Density, band gap and lattice parameter a of crystals of space group P-6m2 that contain iodine

For 6 crystals of space group P-6m2 that contain iodine, I calculated density, band gap and lattice parameter a with r2SCAN in GPAW 26.7.0, and the table collects them. Keep in mind that the mean atomic mass is simply worked out from the formula.

| crystal | density (g/cm³) | band gap (eV) | mean atomic mass (u) | a (Å) |
|---|---|---|---|---|
| Cd2AsI | 6.48 | 0.0 | 106.66 | 4.1610 |
| Na2IN | 3.21 | 0.0 | 46.72 | 4.1651 |
| Sr2ICl3 | 2.62 | 3.5 | 68.08 | 5.0143 |
| Sr2IBrCl2 | 2.84 | 3.5 | 75.49 | 5.0157 |
| Cs3IBr2 | 3.65 | 4.3 | 114.24 | 5.1094 |
| Sr2IBr3 | 3.05 | 3.6 | 90.31 | 5.2858 |

Mostly, the crystals with a larger band gap also show a larger lattice parameter a. Compare Cs3IBr2 with Sr2IBr3: Cs3IBr2 has the larger band gap, 4.3 eV against 3.6 eV, while its lattice parameter a of 5.1094 Å is smaller than the 5.2858 Å of Sr2IBr3.

Sr2IBr3 has the largest lattice parameter a here (5.2858 Å), and Cd2AsI the smallest (4.1610 Å). Mean lattice parameter a: 5.1370 Å for the 3 crystals that contain bromine, 4.4468 Å for all the others.